VASP calculations at the PBE level gave the density, Debye temperature and minimum direct gap of 21 crystals that contain gallium shown in the table. The mean atomic mass depends only on the formula and is therefore not a calculated result.

| crystal | mean atomic mass (u) | density (g/cm³) | elastic Debye temperature (K) | minimum direct gap (eV) |
|---|---|---|---|---|
| AlGaB2N4 (Pm) | 21.79 | 4.227 | 899.5 | 3.99 |
| ScAlGaN3 (I4mm) | 30.61 | 5.055 | 811.7 | 0.85 |
| GaAl3N4 (Pm) | 25.84 | 3.931 | 811.1 | 3.39 |
| Sc3GaN4 (P4/mmm) | 32.58 | 4.837 | 791.1 | 0.26 |
| Ga3AlN4 (P3m1) | 36.52 | 5.282 | 662.9 | 2.14 |
| Al2GaInN4 (P-4m2) | 36.82 | 5.040 | 615.3 | 1.62 |
| MgScGaO4 (R3m) | 29.00 | 4.149 | 592.6 | 3.13 |
| ScGaInN3 (P2_1/m) | 45.25 | 6.549 | 560.8 | 1.49 |
| LaYAlGaO6 (R3) | 42.05 | 6.143 | 547.3 | 4.56 |
| GaBSbP (R3m) | 58.32 | 4.922 | 431.2 | 1.07 |
| Ga4AsP3 (P-43m) | 55.84 | 4.308 | 397.3 | 1.16 |
| GaCo4AuS8 (F-43m) | 54.21 | 5.534 | 394.3 | 0.58 |
| GaInCu2O4 (P2/m) | 46.95 | 6.079 | 388.3 | 0.46 |
| SrGa2P2 (P6_3/mmc) | 57.80 | 4.191 | 376.6 | 0.33 |
| Ga3AlAs4 (P-4m2) | 66.98 | 4.696 | 337.7 | 0.52 |
| Ga2In3P5 (I-4m2) | 63.88 | 4.398 | 333.0 | 0.72 |
| AlGaIn2S6 (P-6m2) | 51.87 | 4.016 | 323.2 | 0.21 |
| GaCuPCl (R3m) | 49.92 | 3.947 | 321.6 | 1.32 |
| Al3GaSb2As2 (Fmm2) | 68.00 | 4.213 | 311.2 | 0.49 |
| Cs2KGaF6 (Fm-3m) | 48.86 | 4.228 | 245.9 | 6.01 |
| Ga2CdTe4 (I-4) | 108.89 | 5.372 | 172.5 | 1.03 |

A higher Debye temperature usually goes together with a lower mean atomic mass in this table. GaBSbP has a higher Debye temperature than Cs2KGaF6 (431.2 K against 245.9 K), but its mean atomic mass is higher (58.32 u against 48.86 u). The calculated densities are expected to be slightly low, since PBE usually gives volumes slightly larger than measured.